## Films that contain palladium: mean nearest-neighbour distance and surface energy

This entry records mean nearest-neighbour distance and surface energy for 15 films that contain palladium. None of the values are measured: each comes from a PET-OMat-S calculation in UPET.

| crystal | crystal structure | film | mean nearest-neighbour distance (Å) | surface energy (J/m²) |
|---|---|---|---|---|
| LiPd3(111) | Cu3Au type | 9.0 Å | 2.7123 | 1.13 |
| AlNiPdBi(100) | Pmn2_1 | 4.2 Å | 2.4665 | 0.96 |
| Fe3Pd2Pt(110) | P4/mmm | 5.8 Å | 2.6290 | 1.95 |
| Sr4PdPb(100) | Pmn2_1 | 10.7 Å | 3.0981 | 0.33 |
| FePd3(100) | Pmmn | 4.4 Å | 2.5881 | 1.41 |
| AgPd3(100) | I4/mmm | 3.9 Å | 2.7126 | 1.29 |
| HfPdBi(110) | I4mm | 9.6 Å | 2.7860 | 0.91 |
| Ti3CoPd2Ge3(010) | Amm2 | 5.7 Å | 2.5276 | 1.79 |
| PdPt5Ge3(010) | Amm2 | 11.8 Å | 2.5073 | 1.16 |
| PdSn(010) | Pnma | 7.9 Å | 2.6799 | 0.89 |
| PdPt2Sn6(10-10) | P-3m1 | 15.7 Å | 2.7800 | 0.59 |
| InPdSn2(11-20) | P-3m1 | 4.5 Å | 2.7279 | 0.51 |
| PdTe(10-10) | NiAs type | 7.2 Å | 2.7439 | 0.33 |
| CoPdSi2(010) | P2_1/m | 4.9 Å | 2.2628 | 1.65 |
| PdPtGe2(010) | Pmc2_1 | 12.3 Å | 2.4905 | 1.34 |

Nearly matching mean nearest-neighbour distance values, 2.7126 Å for AgPd3(100) and 2.7439 Å for PdTe(10-10), sit alongside a clear difference in surface energy, 1.29 J/m² against 0.33 J/m². By and large, the surface energy falls as the mean nearest-neighbour distance rises. Crystals whose mean nearest-neighbour distance is larger tend to have a surface energy that is lower.

Compare Fe3Pd2Pt(110) and AlNiPdBi(100). Although Fe3Pd2Pt(110) has the larger mean nearest-neighbour distance (2.6290 Å, with 2.4665 Å for AlNiPdBi(100)), its surface energy is higher, at 1.95 J/m² against 0.96 J/m². The 3 crystals that contain tin have a mean surface energy of 0.66 J/m², against 1.19 J/m² for the others.